Table: density of states near the Fermi level, Fermi velocity and formation energy for crystals that contain aluminium

This table holds the density of states near the Fermi level, Fermi velocity and formation energy for 8 crystals that contain aluminium. None of it is measured: the numbers were computed with r2SCAN, using GPAW.

| crystal | structure | DOS within 0.2 eV of the Fermi level (states/eV per atom) | mean Fermi velocity (×10⁵ m/s) | formation energy (eV/atom) |
|---|---|---|---|---|
| AlRh | CsCl type | 0.3 | 5.994 | -1.15 |
| Al2Cu | P4/mmm | 0.3 | 10.869 | -0.04 |
| NbAlNi2 | Heusler | 0.6 | 3.439 | -0.46 |
| TaAlCu2 | P4/mmm | 0.4 | 6.467 | -0.12 |
| TaAlSiC | R3m | 0.2 | 6.737 | -0.21 |
| AlCu | CsCl type | 0.3 | 9.111 | -0.17 |
| ZnAl | Fd-3m | 0.3 | 13.631 | 0.18 |
| Al2Cu | antifluorite | 0.3 | 11.902 | -0.21 |

There is a rough trend in the table: a higher formation energy mostly comes with a higher Fermi velocity. Take TaAlCu2 (formation energy -0.12 eV/atom, Fermi velocity 6.467 ×10⁵ m/s) and Al2Cu (antifluorite) (formation energy -0.21 eV/atom, Fermi velocity 11.902 ×10⁵ m/s). The first has the higher formation energy, but its Fermi velocity is lower, which goes against the trend. Of all the entries, ZnAl has the highest formation energy, at 0.18 eV/atom, and AlRh has the lowest, at -1.15 eV/atom.